Table of lattice parameter a and density for crystals with the cubic perovskite structure

We calculate the lattice parameter a and density of 8 crystals with the cubic perovskite structure. We use PBEsol+D3(BJ) and run the calculations in GPAW 26.7.0. The table below shows the results. The mean atomic mass is not a calculated result. It follows from the formula alone.

| crystal | a (Å) | mean atomic mass (u) | density (g/cm³) |
|---|---|---|---|
| CsSnI3 | 6.02 | 126 | 4.80 |
| CsPbBr3 | 5.80 | 116 | 4.93 |
| CsPbCl3 | 5.54 | 89 | 4.36 |
| HfPbO3 | 4.10 | 87 | 10.44 |
| BaPbO3 | 4.25 | 79 | 8.52 |
| BaTaO3 | 4.06 | 73 | 9.12 |
| PbZrO3 | 4.11 | 69 | 8.29 |
| SrFeO3 | 3.77 | 38 | 5.92 |

The lattice parameter a of CsSnI3 is 6.02 Å. This is the largest value here. The smallest value belongs to SrFeO3, at 3.77 Å. The mean atomic mass and the lattice parameter a tend to rise together. A higher mean atomic mass usually goes with a larger lattice parameter a.

An exception is HfPbO3 against BaPbO3. Its mean atomic mass is higher (87 u against 79 u), yet its lattice parameter a is smaller (4.10 Å against 4.25 Å). Group the crystals. Those that contain oxygen (5 of them) average 4.06 Å in lattice parameter a. The remaining ones average 5.79 Å.